### Films with (010) faces that contain molybdenum: calculated work function and density of states near the Fermi level

For 8 films with (010) faces that contain molybdenum I calculated the work function and density of states near the Fermi level with r2SCAN, running the calculations in GPAW. The results are in the table that follows. For the structures themselves I relied on a prior relaxation with PBEsol.

```
crystal,crystal structure,film,work function (eV),DOS within 0.2 eV of the Fermi level (states/eV per atom)
TiMo(010),–,"9 Å, Ti at the surface",4.7,1.06
TiTaMo2(010),–,"9 Å, Ta at the surface",4.9,0.93
WMo3(010),Immm,6.7 Å,4.8,0.88
TaMo(010),–,"14 Å, Ta at the surface",4.7,0.73
WMo(010),Cmmm,11.1 Å,4.7,0.67
Ta2WMo3(010),–,"14 Å, W at the surface",4.7,0.61
W2MoSi5Ge(010),Cm,9.1 Å,4.3,0.48
Hf2TiMoC4(010),C2/m,6.3 Å,3.6,0.37
```

A higher density of states near the Fermi level usually goes with a larger work function here. TiMo(010) and WMo3(010) go against this: with 1.06 states/eV per atom against 0.88 states/eV per atom, TiMo(010) has the higher density of states near the Fermi level, while its work function (4.7 eV) is smaller than that of WMo3(010) (4.8 eV). I find the highest density of states near the Fermi level for TiMo(010), 1.06 states/eV per atom, and the lowest for Hf2TiMoC4(010), 0.37 states/eV per atom.